The table below lists the Young's modulus, effective hole mass and bulk modulus of 12 crystals of space group Pm that contain nitrogen. All values were calculated with PBEsol in the unnamed code.

| crystal | Young's modulus (GPa) | hole mass (mₑ) | bulk modulus (GPa) |
|---|---|---|---|
| AlIn3N4 | 169.4 | 0.170 | 148.98 |
| Sc3AlN4 | 178.6 | 0.389 | 168.61 |
| YSc4InN6 | 330.3 | 0.407 | 196.03 |
| MgGaInSnN4 | 172.3 | 0.408 | 140.39 |
| Ga7BN8 | 300.8 | 0.516 | 203.59 |
| Si3CN4 | 241.9 | 0.585 | 145.37 |
| Y3AlN4 | 111.2 | 0.675 | 130.35 |
| MgScGaSnN4 | 150.7 | 0.687 | 141.70 |
| SiC3N4 | 473.0 | 0.696 | 261.13 |
| Y2ScGaN4 | 107.5 | 1.040 | 124.05 |
| HfSi4GeN8 | 110.8 | 1.246 | 199.14 |
| YMgGaSnN4 | 119.4 | 2.409 | 129.31 |

As a rule, though with some deviations, the crystals whose Young's modulus is higher are also those whose bulk modulus is higher. One deviation concerns MgGaInSnN4 and HfSi4GeN8. The Young's modulus is higher for MgGaInSnN4, at 172.3 GPa against 110.8 GPa, but the bulk modulus of MgGaInSnN4, 140.39 GPa, is lower than that of HfSi4GeN8, 199.14 GPa.

With Young's moduli of 111.2 GPa and 110.8 GPa, Y3AlN4 and HfSi4GeN8 are nearly alike in this respect. Their bulk moduli, however, are 130.35 GPa and 199.14 GPa respectively. The 3 crystals that contain silicon have a mean bulk modulus of 201.88 GPa, while the remaining crystals have a mean of 153.67 GPa. The highest bulk modulus in the table belongs to SiC3N4, with 261.13 GPa. The lowest bulk modulus is that of Y2ScGaN4, with 124.05 GPa.

Whether each of these crystals can be made is not settled by calculations of this type, and some have so far been described only on paper.